# Density of states near the Fermi level and Fermi velocity across crystals of two elements, computed values

For 12 crystals of two elements we computed the density of states near the Fermi level and Fermi velocity with PBE+SOC in FLEUR, and the results are collected in the table. The crystal structures were relaxed beforehand with PBEsol, a different method from the one used for these values. We list the mean atomic mass as well, but it is fixed by the formula and not computed in these runs.

| crystal | structure | mean atomic mass (u) | DOS within 0.2 eV of the Fermi level (states/eV per atom) | mean Fermi velocity (×10⁵ m/s) |
|---|---|---|---|---|
| CuRu | WC type | 82 | 1.2 | 3.597 |
| Cu3Au | Cu3Au type | 97 | 0.3 | 8.378 |
| AlCu | NiAs type | 45 | 0.3 | 7.673 |
| CdAg | Fd-3m | 110 | 0.3 | 14.778 |
| ZrS | P4/nmm | 62 | 0.6 | 5.360 |
| ZnAu | R-3m | 131 | 0.3 | 10.522 |
| TiMo2 | CdI2 type | 80 | 1.0 | 3.964 |
| TiNb2 | CdI2 type | 78 | 1.4 | 2.771 |
| ZnAg3 | Cu3Au type | 97 | 0.3 | 12.315 |
| AuRu | WC type | 149 | 1.5 | 3.155 |
| LaH2 | fluorite | 47 | 0.3 | 5.058 |
| LiCd | Fd-3m | 60 | 0.3 | 10.326 |

The Fermi velocity spans the range from 2.771 ×10⁵ m/s for TiNb2 to 14.778 ×10⁵ m/s for CdAg. Most crystals with a higher density of states near the Fermi level show a lower Fermi velocity, but this holds as a tendency rather than a rule. Compare ZrS with LaH2. Although ZrS has a higher density of states near the Fermi level (0.6 states/eV per atom versus 0.3 states/eV per atom), its Fermi velocity is higher (5.360 ×10⁵ m/s versus 5.058 ×10⁵ m/s).